The following 17 crystals of space group R3 that contain oxygen were calculated with PBEsol, using the unnamed code. For each crystal the table shows the lattice parameter a and bulk modulus.

```
crystal        a (Å)  bulk modulus (GPa)
HfZn2SiO6       5.05               220.6
KNaSb2O6        5.38                55.5
BaScAlB2O7      5.11                81.5
Y2ScAlO6        5.44               168.6
HfZn2SnO6       5.31               165.9
ScAlIn2O6       5.27               183.8
Sc3AlO6         5.18               193.5
Y2GaInO6        5.50               162.6
Zn4SiGe3O12     4.98               218.1
NaLiNb2O6       5.27                83.4
NaHf2BiO6       5.68               122.7
Mg2SiGeO6       4.86               186.6
PbSb2O6         5.62                55.8
Li4TaNbVBiO12   5.13               111.8
AlGa2InO6       5.07               205.0
GeSb2O6         5.38                69.9
SnSb2O6         5.63                44.9
```

- HfZn2SiO6 has the highest bulk modulus in the table (220.6 GPa), and SnSb2O6 the lowest (44.9 GPa).
- The lattice parameter a and the bulk modulus tend to move in opposite directions here: a larger lattice parameter a usually comes with a lower bulk modulus.
- The trend does not hold for Y2ScAlO6 and BaScAlB2O7. The lattice parameter a is 5.44 Å for Y2ScAlO6 and 5.11 Å for BaScAlB2O7, while the bulk modulus is 168.6 GPa and 81.5 GPa respectively, so the bulk modulus of Y2ScAlO6 is higher.
- Of the crystals in the table, 4 contain antimony. Their mean bulk modulus is 56.5 GPa, while the others average 161.9 GPa.